The table below gives the maximum zone-centre phonon frequency without LO shift, bulk modulus and Debye temperature of 13 crystals that contain platinum. I calculated all values with PET-OMat-S in UPET 0.3.1.

```
crystal        structure  max. phonon at Γ, no LO shift (cm⁻¹)  bulk modulus (GPa)  elastic Debye temperature (K)
Ga2Pt       antifluorite                                 150.7               92.69                          178.2
PtGeTeS              R3m                                 202.7               70.41                          207.6
CuAgPt      half-Heusler                                 214.5              118.46                          175.1
Ni2PdPt2            Imm2                                 220.7              204.81                          283.0
MnNi3Pt4            P4mm                                 231.1              176.05                          309.0
V4Pd5Pt3              C2                                 232.6              199.30                          353.9
Cu3Pt2              R-3m                                 247.3              180.70                          306.6
VPd3Pt2Si3            Pm                                 376.2              172.85                          287.9
TiPdPt2Si4            Pm                                 383.0              146.87                          318.2
Al4NiPt2Ru          Cmmm                                 389.9              181.64                          355.4
CoPt2Si6            Immm                                 395.6              154.49                          276.8
CoPtSi2               Pm                                 425.0              182.87                          413.1
Ca2ZrPtO6           C2/m                                 684.0              136.06                          460.2
```

Of the crystals in the table, Ca2ZrPtO6 has the highest maximum zone-centre phonon frequency without LO shift (684.0 cm⁻¹) and Ga2Pt the lowest (150.7 cm⁻¹). Where one crystal has a higher Debye temperature than another, its maximum zone-centre phonon frequency without LO shift is in most cases higher too. The tendency does not hold for V4Pd5Pt3 and CoPt2Si6. The Debye temperature is 353.9 K for V4Pd5Pt3 and 276.8 K for CoPt2Si6, so it is higher for V4Pd5Pt3, whereas the maximum zone-centre phonon frequency without LO shift of V4Pd5Pt3 (232.6 cm⁻¹) is lower than that of CoPt2Si6 (395.6 cm⁻¹).